We begin with a table of 6 crystals that contain tellurium and their volume per atom and c-axis thermal expansion coefficient at 300 K. The values come from calculations with PET-OMAD-S, carried out in UPET.

| crystal | structure | volume per atom (Å³) | c-axis thermal expansion coefficient at 300 K (×10⁻⁶/K) |
|---|---|---|---|
| KInTe2 | I4/mcm | 33.3 | 29.41 |
| Cs2HgSnTe4 | I-42m | 37.7 | 20.64 |
| ZnBeCdTe3 | P3m1 | 28.0 | 20.44 |
| CsYTe2 | R-3m | 37.7 | 20.25 |
| Zn2TeSe | R3m | 25.2 | 15.88 |
| ZnBeTeSe | R3m | 22.2 | 5.50 |

Of all the crystals listed, KInTe2 has the largest c-axis thermal expansion coefficient at 300 K, at 29.41 ×10⁻⁶/K. The smallest c-axis thermal expansion coefficient at 300 K belongs to ZnBeTeSe, at 5.50 ×10⁻⁶/K. Crystals with a larger volume per atom tend to have a larger c-axis thermal expansion coefficient at 300 K as well.

An exception is CsYTe2. Its volume per atom (37.7 Å³) is larger than that of KInTe2 (33.3 Å³), while its c-axis thermal expansion coefficient at 300 K (20.25 ×10⁻⁶/K) is smaller than that of KInTe2 (29.41 ×10⁻⁶/K). The mean c-axis thermal expansion coefficient at 300 K is 13.94 ×10⁻⁶/K for the 3 crystals that contain zinc, and 23.43 ×10⁻⁶/K for those that do not.